### Density of states near the Fermi level and net spin moment per atom of crystals of space group P-6m2

The density of states near the Fermi level and net spin moment per atom given below for 7 crystals of space group P-6m2 were obtained from PBE calculations performed with CP2K. The crystal structures had previously been relaxed with PBE+D3(BJ).

| crystal | DOS within 0.2 eV of the Fermi level (states/eV per atom) | net moment per atom (μB) |
|---|---|---|
| VSbAs2I2 | 0.8 | 0.00 |
| NbReS4 | 0.7 | 0.03 |
| TiReSe4 | 0.6 | 0.09 |
| RuWO4 | 0.6 | 0.13 |
| TiWTe2S2 | 0.6 | 0.03 |
| VWTe2S2 | 0.3 | 0.15 |
| VWSe4 | 0.2 | 0.15 |

The mean net spin moment per atom is 0.11 μB for the 4 crystals that contain tungsten and 0.04 μB for those that do not. The net spin moment per atom and the density of states near the Fermi level are inversely correlated in this set: a larger net spin moment per atom is mostly accompanied by a lower density of states near the Fermi level.